### Computed gap between filled and empty levels and maximum atomic spin moment across point defects in crystals that contain fluorine

Here we present gap between filled and empty levels and maximum atomic spin moment for 7 point defects in crystals that contain fluorine, all calculated with HSE06@PBE in GPAW. The geometries used here come from earlier relaxations with PBEsol.

```
crystal   crystal structure                                                                defect  gap between filled and empty levels (eV)  max. spin moment of an atom (μB)
TlPF6                  R-3m    Pb-doped, −1% biaxial strain in the (0001) plane, cell of 32 atoms                                      1.37                               0.2
InF3                   R-3c  Pb-doped, −1.5% biaxial strain in the (0001) plane, cell of 32 atoms                                      1.13                               0.3
PbF2                   Pnma                                            In-doped, cell of 24 atoms                                      1.28                               0.3
AlF3                   R-3c                                          Al vacancy, cell of 31 atoms                                      0.70                               0.3
RbKAl2F8               Cmmm                                      F interstitial, cell of 25 atoms                                      3.70                               0.4
MgF2                 rutile                      6.25% O, −2.4% biaxial strain in the (001) plane                                      4.29                               0.5
LiAsF6                  R-3                                      F interstitial, cell of 33 atoms                                      4.46                               0.6
```

As a general tendency, the gap between filled and empty levels is larger in crystals whose maximum atomic spin moment is larger. For Pb-doped InF3 and Pb-doped TlPF6 the pattern is reversed: Pb-doped InF3 leads in maximum atomic spin moment (0.3 μB against 0.2 μB), yet its gap between filled and empty levels is smaller (1.13 eV against 1.37 eV). At the two ends of the gap between filled and empty levels range sit the F interstitial in LiAsF6, with 4.46 eV, and the Al vacancy in AlF3, with 0.70 eV.